### Crystals that contain osmium, calculated elastic constant C11 and minimum optical phonon frequency

The table lists elastic constant C11 and minimum optical phonon frequency for 12 crystals that contain osmium, calculated with PET-OMAD-S in UPET.

| crystal | C11 (GPa) | min. optical phonon at Γ (cm⁻¹) |
|---|---|---|
| SrOs4Sb12 (Im-3) | 173 | 40 |
| Zn4GaCdOs2 (R-3m) | 233 | 46 |
| In3Os (P4_2/mnm) | 184 | 53 |
| OsSi (P2_13) | 224 | 106 |
| OsB2 (P6_3/mmc) | 435 | 130 |
| OsS2 (Pa-3) | 429 | 135 |
| Zn4GaAuOs2 (R-3m) | 245 | 48 |
| OsO2 (rutile) | 308 | 155 |
| OsTe2 (Pa-3) | 261 | 92 |
| ZrOs2 (P6_3/mmc) | 388 | 55 |
| MgZn4GaOs2 (R-3m) | 232 | 46 |
| YOs4Sb12 (Im-3) | 187 | -53 |

Of all entries, OsO2 has the highest minimum optical phonon frequency and YOs4Sb12 the lowest minimum optical phonon frequency, at 155 cm⁻¹ and -53 cm⁻¹. Crystals with a higher minimum optical phonon frequency mostly have a higher elastic constant C11.

OsSi is an exception: its minimum optical phonon frequency is higher than that of Zn4GaAuOs2 (106 cm⁻¹ against 48 cm⁻¹), yet its elastic constant C11 is lower (224 GPa against 245 GPa). The tendency fails for In3Os and Zn4GaCdOs2 too: although the minimum optical phonon frequency of In3Os (53 cm⁻¹) is higher than that of Zn4GaCdOs2 (46 cm⁻¹), its elastic constant C11 (184 GPa) is lower than that of Zn4GaCdOs2 (233 GPa). A negative phonon frequency in the table marks an imaginary mode, which means that the structure is not stable as given. Some of these crystals exist only on paper, and calculations of this kind do not show which can be made.